## Mean nearest-neighbour distance and Debye temperature across a set of crystals of three elements

For 15 crystals of three elements, the mean nearest-neighbour distance and Debye temperature were calculated with r2SCAN using VASP 6.6.1, and the results are collected in the following table.

```
crystal     structure  mean nearest-neighbour distance (Å)  elastic Debye temperature (K)
AlGaO3            R3c                                 1.88                          799.2
ScNbO4           P2/c                                 1.94                          559.6
GeSnO4           Pmmm                                 1.95                          624.9
AlGa2N3         P-3m1                                 2.07                          837.2
In6AsN5          P31m                                 2.20                          347.5
VNiSi    half-Heusler                                 2.36                          473.3
Al3InP4         P-43m                                 2.40                          464.2
Al4As3P          Amm2                                 2.42                          437.0
MnCo2Ge       Heusler                                 2.46                          510.4
TaNbP2           Imm2                                 2.53                          483.2
TiNiSn   half-Heusler                                 2.56                          416.0
CdPbP2          I-42d                                 2.59                          235.0
InTlSe2        I4/mcm                                 2.83                          155.0
HgCdSe2        P4/mmm                                 2.86                          202.6
AgInTe2        P4/mmm                                 2.98                          202.5
```

On the whole, the Debye temperature runs against the mean nearest-neighbour distance, with crystals of larger mean nearest-neighbour distance mostly showing a lower Debye temperature. Comparing TaNbP2 with In6AsN5 shows a departure from the tendency: TaNbP2 has the larger mean nearest-neighbour distance (2.53 Å versus 2.20 Å) but the higher Debye temperature (483.2 K versus 347.5 K). Taking the 3 crystals that contain oxygen as one group, their mean Debye temperature comes to 661.2 K, against 397.0 K for all other crystals in the table. At 837.2 K, the Debye temperature of AlGa2N3 is highest among these crystals, and at 155.0 K, that of InTlSe2 is lowest.